**Crystals of space group Cmmm and their calculated electronic permittivity and bulk modulus**

The following table reports the electronic permittivity and bulk modulus of 7 crystals of space group Cmmm. All values were computed at the LDA level with VASP 6.6.1.

```json
[
  {"crystal": "SiGeO4", "electronic relative permittivity": 3.8, "bulk modulus (GPa)": 289.15},
  {"crystal": "SnSiO4", "electronic relative permittivity": 4.0, "bulk modulus (GPa)": 258.35},
  {"crystal": "HfSiO4", "electronic relative permittivity": 4.3, "bulk modulus (GPa)": 274.26},
  {"crystal": "HfGeO4", "electronic relative permittivity": 4.6, "bulk modulus (GPa)": 245.34},
  {"crystal": "ZrGeO4", "electronic relative permittivity": 4.9, "bulk modulus (GPa)": 237.75},
  {"crystal": "NbAlO4", "electronic relative permittivity": 5.1, "bulk modulus (GPa)": 238.86},
  {"crystal": "NaLiTa2O6", "electronic relative permittivity": 5.4, "bulk modulus (GPa)": 163.67}
]
```

In general, a higher electronic permittivity is accompanied by a lower bulk modulus. One departure from the trend involves HfSiO4 and SnSiO4: HfSiO4 has the higher electronic permittivity of the two (4.3 versus 4.0) but the higher bulk modulus (274.26 GPa versus 258.35 GPa). Of all entries, SiGeO4 shows the highest bulk modulus, 289.15 GPa, and NaLiTa2O6 the lowest, 163.67 GPa. The 3 crystals that contain silicon have a mean bulk modulus of 273.92 GPa, compared with 221.41 GPa for the remainder.